VASP 6.6.1 calculations with r2SCAN provided the electron affinity, minimum direct gap, ionisation energy and surface energy of the 6 films that contain cobalt in the table.

```
crystal,crystal structure,film,electron affinity (eV),minimum direct gap (eV),ionisation energy (eV),surface energy (J/m²)
Sr4CoCuN4(100),C2/m,12.4 Å,1.7,0.2,1.9,0.71
NaCoO2(11-20),R-3m,5.8 Å,3.2,0.6,3.7,1.99
ZrCoSb(110),half-Heusler,8.6 Å,3.9,0.3,4.1,1.85
Na3In2CoO6(010),C2/m,14.1 Å,2.9,1.3,4.1,1.51
TiCoBi(110),half-Heusler,10.5 Å,3.9,0.3,4.3,1.55
TiCoSb(110),half-Heusler,12.5 Å,4.1,0.4,4.4,1.91
```

The table shows a tendency for the ionisation energy to rise with the electron affinity. NaCoO2(11-20) and Na3In2CoO6(010) are one exception. NaCoO2(11-20) has the larger electron affinity of the two, 3.2 eV compared with 2.9 eV, while its ionisation energy, 3.7 eV, is lower than that of Na3In2CoO6(010), 4.1 eV.